Listed are 9 crystals of four elements with their degree of spin polarisation near the Fermi level, Fermi velocity and net spin moment per atom, as calculated in the unnamed code with r2SCAN. The crystal structures had been relaxed with PBEsol beforehand.

| crystal | structure | degree of spin polarisation (%) | mean Fermi velocity (×10⁵ m/s) | net moment per atom (μB) |
|---|---|---|---|---|
| CaTiAsBr | Pmm2 | 88 | 4.1 | 0.496 |
| FeCoNiPt | Pmmm | 41 | 4.9 | 1.485 |
| CoCuAgMo | F-43m | 40 | 2.8 | 0.337 |
| MnFeNiPt | P4mm | 46 | 4.6 | 1.960 |
| MnFeNiPt | R3m | 42 | 4.6 | 1.879 |
| AlCoCuIr | I-4m2 | 38 | 4.3 | 0.546 |
| ZrCrCN | P3m1 | 52 | 2.9 | 0.555 |
| AlCoNiCu | I-4m2 | 57 | 3.8 | 0.453 |
| MnFePdSi | F-43m | 88 | 5.4 | 1.251 |

- In most pairs of crystals, the one with the larger net spin moment per atom also had the higher Fermi velocity.
- Against this tendency, MnFeNiPt (P4mm) had a larger net spin moment per atom than MnFePdSi (1.960 μB and 1.251 μB) but a lower Fermi velocity (4.6 ×10⁵ m/s and 5.4 ×10⁵ m/s).
- Although AlCoCuIr and ZrCrCN were close in net spin moment per atom (0.546 μB, 0.555 μB), their Fermi velocity was not: 4.3 ×10⁵ m/s for AlCoCuIr, 2.9 ×10⁵ m/s for ZrCrCN.
- A mean Fermi velocity of 4.9 ×10⁵ m/s was found for the 4 crystals that contain iron, and of 3.6 ×10⁵ m/s for the others.